How point defects in crystals that contain molybdenum compare in density of states near the Fermi level, maximum shift of a host atom and outward shift of the neighbours

Using VASP and PBEsol, we calculated the density of states near the Fermi level, maximum shift of a host atom and outward shift of the neighbours for 14 point defects in crystals that contain molybdenum, and the table shows the results.

| crystal | crystal structure | defect | DOS within 0.4 eV of the Fermi level (states/eV per atom) | max. shift of a host atom (Å) | mean outward shift of neighbours (Å) |
|---|---|---|---|---|---|
| Ti3MoSi4 | Pm | Ti vacancy (site 1 of 3), cell of 31 atoms | 0.541 | 0.23 | -0.140 |
| Ti2NbMoN4 | P3m1 | N vacancy (next to 3 Nb and 3 Ti), cell of 31 atoms | 0.520 | 0.06 | 0.052 |
| TiMoCN | P3m1 | Mo vacancy (next to 3 C and 3 N), cell of 31 atoms | 0.490 | 0.23 | 0.117 |
| Ti2Mo2C3 | R3m | Ti vacancy (site 2 of 2), cell of 27 atoms | 0.486 | 0.09 | -0.047 |
| TiMo3N4 | P6_3/mmc | Mo-on-Ti antisite, cell of 32 atoms | 0.453 | 0.02 | 0.015 |
| TaWMo2P4 | Amm2 | W-on-Mo antisite (site 1 of 2), cell of 24 atoms | 0.438 | 0.01 | 0.003 |
| Ti2Al12WMo | I4/mmm | Ti vacancy, cell of 31 atoms | 0.397 | 0.12 | -0.017 |
| TiNb2MoN4 | P2/m | Mo vacancy, cell of 31 atoms | 0.380 | 0.15 | 0.077 |
| NbMoB4 | Pmmm | B vacancy (site 1 of 2), cell of 23 atoms | 0.363 | 0.08 | -0.002 |
| WMoSi3Ge | P4mm | Si vacancy (next to 1 Ge, 4 Mo, 4 Si and 1 W), cell of 23 atoms | 0.359 | 0.17 | -0.027 |
| ZrMoN2 | P-6m2 | Zr vacancy, cell of 35 atoms | 0.292 | 0.07 | 0.063 |
| W2MoSi5Ge | I4mm | Mo-on-Si antisite (site 3 of 5), cell of 36 atoms | 0.281 | 0.05 | 0.030 |
| TaWMoN3 | Pmn2_1 | Mo vacancy, cell of 23 atoms | 0.261 | 0.08 | 0.033 |
| Al5CuMo2 | P4/mmm | Cu-on-Mo antisite (next to 12 Al), cell of 32 atoms | 0.231 | 0.10 | 0.001 |

In this set, the outward shift of the neighbours does not follow the maximum shift of a host atom in any obvious way.